This table contains 7 silicon-doped crystals together with their distance to the site's neighbours, change in volume per atom, density of states near the Fermi level and substitution energy, each calculated with PBE as implemented in VASP.

| crystal | crystal structure | defect | mean distance to neighbours (Å) | change in volume (%) | DOS within 0.4 eV of the Fermi level (states/eV per atom) | substitution energy (eV) |
|---|---|---|---|---|---|---|
| TaAlB4 | Pmmm | Si-doped, cell of 24 atoms | 2.4351 | 1.36 | 0.200 | 2.12 |
| AlGaPN | Pmm2 | Si-doped, cell of 32 atoms | 2.3759 | 0.67 | 0.150 | 2.29 |
| Li2Mg3As2S | P4/mmm | Si-doped, cell of 32 atoms | 2.7616 | 0.16 | 0.214 | 1.90 |
| Al3Pd4Ge | R3 | Si-doped, cell of 32 atoms | 2.8019 | -0.68 | 0.219 | -0.32 |
| CdPd5As | P4/mmm | Si-doped, cell of 28 atoms | 2.4609 | -0.80 | 0.414 | -0.61 |
| Cr2Al | I4/mmm | Si-doped, cell of 27 atoms | 2.7043 | -1.07 | 0.788 | -0.37 |
| Cu3AsSe4 | I-42m | Si-doped, cell of 32 atoms | 2.3473 | -1.37 | 0.427 | -1.14 |

In general, the substitution energy is higher where the change in volume per atom is larger. Compared with Si-doped AlGaPN, Si-doped TaAlB4 has a larger change in volume per atom (1.36 % against 0.67 %) and nevertheless a lower substitution energy (2.12 eV against 2.29 eV). The substitution energy ranges from -1.14 eV for Si-doped Cu3AsSe4 to 2.29 eV for Si-doped AlGaPN.